Calculations with PBEsol in the unnamed plane-wave code have given us the change in volume per atom and distance to the site's neighbours of 10 point defects in crystals that contain antimony, which are set out in the table below.

```
crystal	crystal structure	defect	change in volume (%)	mean distance to neighbours (Å)
ZrZn4Sb2As2	P4/mmm	Bi-doped, cell of 36 atoms	2.329	3.0352
InSb	zinc blende	Gd-doped, cell of 32 atoms	1.411	2.9823
Al3Sb2As	P3m1	12.5% Te	1.355	2.7530
Ga4In2Sb5As	Pm	Sn-doped, cell of 24 atoms	1.015	2.8052
GaAlSb2	R3m	Ti-doped, cell of 28 atoms	0.598	2.6870
ScNiSb	half-Heusler	Co-doped, cell of 48 atoms	-0.006	2.5883
AlInSbAs	P3m1	Ge-doped, cell of 36 atoms	-0.587	2.5888
GaInSb2	C2	16.7% Se	-0.587	2.6804
AlGa2InSb4	Pmm2	6.25% Ge	-1.374	2.5449
Sb	R-3m	Ni-doped, cell of 32 atoms	-3.696	2.6598
```

On the whole, crystals with a larger change in volume per atom also tend to have a larger distance to the site's neighbours, although the trend is not without exceptions. The comparison between Co-doped ScNiSb and Ni-doped Sb runs the other way. Although the change in volume per atom of Co-doped ScNiSb is larger, at -0.006 % against -3.696 %, its distance to the site's neighbours is smaller, at 2.5883 Å against 2.6598 Å. If we group together the 4 crystals that contain aluminium, their mean distance to the site's neighbours comes to 2.6434 Å, while the other crystals average 2.7919 Å. Of all the entries, Bi-doped ZrZn4Sb2As2 shows the largest distance to the site's neighbours, namely 3.0352 Å, and AlGa2InSb4 with 6.25% Ge the smallest, namely 2.5449 Å.